Results for crystals of space group I-42m: elastic constant C33, elastic constant C11 and volume per atom

Calculations with PBEsol, carried out in GPAW 26.7.0, provided the elastic constant C33, elastic constant C11 and volume per atom of the 10 crystals of space group I-42m given in the table.

| crystal | C33 (GPa) | C11 (GPa) | volume per atom (Å³) |
|---|---|---|---|
| Rb2GaInSe4 | 77.0 | 40.06 | 28.570 |
| KNa2PS4 | 29.4 | 53.50 | 24.510 |
| In4GeBi2Te | 55.4 | 53.72 | 34.763 |
| AlAgHg2Te4 | 57.0 | 59.54 | 32.086 |
| Mg2AlAgSe4 | 63.8 | 68.19 | 25.118 |
| Mg2AlCuSe4 | 77.9 | 72.97 | 23.688 |
| AlCd2AgS4 | 79.8 | 84.40 | 22.630 |
| Al4SbAs3 | 99.3 | 100.04 | 24.386 |
| Zn2AlAgS4 | 99.7 | 100.56 | 19.978 |
| Zn2InCuS4 | 102.7 | 101.91 | 20.000 |

Where the elastic constant C11 is higher, the volume per atom is mostly smaller. Counter to this tendency, the volume per atom of In4GeBi2Te (34.763 Å³) is larger than that of Rb2GaInSe4 (28.570 Å³), even though the elastic constant C11 of In4GeBi2Te is higher (53.72 GPa vs 40.06 GPa). An additional case in which the trend is not obeyed is given by AlAgHg2Te4 and KNa2PS4. Of the two, the higher elastic constant C11 is found for AlAgHg2Te4, at 59.54 GPa versus 53.50 GPa, while the volume per atom of AlAgHg2Te4 is larger, at 32.086 Å³ versus 24.510 Å³.